### Calculated minimum direct gaps for crystals of space group R-3

For 15 crystals of space group R-3 I calculated the minimum direct gaps with PBE in CP2K. The results are in the table that follows. Structural relaxation was done separately, with PBEsol, before the calculations reported here. I derived the mean atomic mass from each formula. It is not an output of the calculations.

| crystal | mean atomic mass (u) | minimum direct gap (eV) |
|---|---|---|
| ZnGeO3 | 37.20 | 2.52 |
| LiTaO3 | 47.18 | 4.55 |
| TiMnO3 | 30.16 | 1.38 |
| In6TeO12 | 53.08 | 1.14 |
| AgAsS2 | 61.73 | 1.23 |
| In6WO12 | 56.04 | 2.16 |
| AgSbS2 | 73.44 | 0.77 |
| Ga2O3 | 37.49 | 2.93 |
| CsBiF6 | 56.98 | 3.07 |
| Li8HfO6 | 22.00 | 5.80 |
| La2MgTiO6 | 44.60 | 3.42 |
| Al2O3 | 20.39 | 5.91 |
| NaTaO3 | 50.39 | 4.84 |
| AgPS2 | 50.74 | 1.69 |
| AlGaO3 | 28.94 | 4.21 |

I find the largest minimum direct gap for Al2O3, 5.91 eV, and the smallest minimum direct gap for AgSbS2, 0.77 eV. Sorting the table by minimum direct gap puts most crystals in roughly the reverse order by mean atomic mass, so a larger minimum direct gap usually means a lower mean atomic mass. I find that CsBiF6 and TiMnO3 break the tendency. CsBiF6 has the larger minimum direct gap (3.07 eV to 1.38 eV), while its mean atomic mass, 56.98 u, is higher than that of TiMnO3, 30.16 u. The same happens with NaTaO3 and ZnGeO3. Although NaTaO3 has the larger minimum direct gap (4.84 eV versus 2.52 eV), its mean atomic mass is higher: 50.39 u against 37.20 u for ZnGeO3. The minimum direct gap goes down step by step in AgPS2 1.69 eV, AgAsS2 1.23 eV, AgSbS2 0.77 eV, as one element is exchanged for the element below it in the same group.